**Crystals that contain palladium and their Fermi velocity and degree of spin polarisation near the Fermi level**

We calculated the Fermi velocity and degree of spin polarisation near the Fermi level of 8 crystals that contain palladium with PBE, using VASP 6.6.1, and the results are listed below.

<table>
<tr><th>crystal</th><th>structure</th><th>mean Fermi velocity (×10⁵ m/s)</th><th>degree of spin polarisation (%)</th></tr>
<tr><td>MnPdPtRu</td><td>Pmmm</td><td>3.3</td><td>30.63</td></tr>
<tr><td>FeNiPdIr</td><td>Pmmm</td><td>3.2</td><td>5.68</td></tr>
<tr><td>MnCoNiPd</td><td>Pmm2</td><td>2.9</td><td>55.71</td></tr>
<tr><td>NiPdRu</td><td>Fmm2</td><td>2.8</td><td>10.36</td></tr>
<tr><td>Ni2PdPt</td><td>R3m</td><td>2.8</td><td>65.25</td></tr>
<tr><td>CoNiPdPt</td><td>Pmmm</td><td>2.7</td><td>70.60</td></tr>
<tr><td>NiPd</td><td>P4/nmm</td><td>2.7</td><td>64.15</td></tr>
<tr><td>Ni3Pd</td><td>I4/mmm</td><td>2.4</td><td>79.30</td></tr>
</table>

If you compare pairs of crystals, the one with the higher degree of spin polarisation near the Fermi level mostly has the lower Fermi velocity. An example that breaks the pattern: MnCoNiPd (degree of spin polarisation near the Fermi level 55.71 %, Fermi velocity 2.9 ×10⁵ m/s) and NiPdRu (degree of spin polarisation near the Fermi level 10.36 %, Fermi velocity 2.8 ×10⁵ m/s). Although the degree of spin polarisation near the Fermi level of MnCoNiPd is higher, its Fermi velocity is higher. The highest degree of spin polarisation near the Fermi level in the table belongs to Ni3Pd (79.30 %). The lowest degree of spin polarisation near the Fermi level belongs to FeNiPdIr (5.68 %).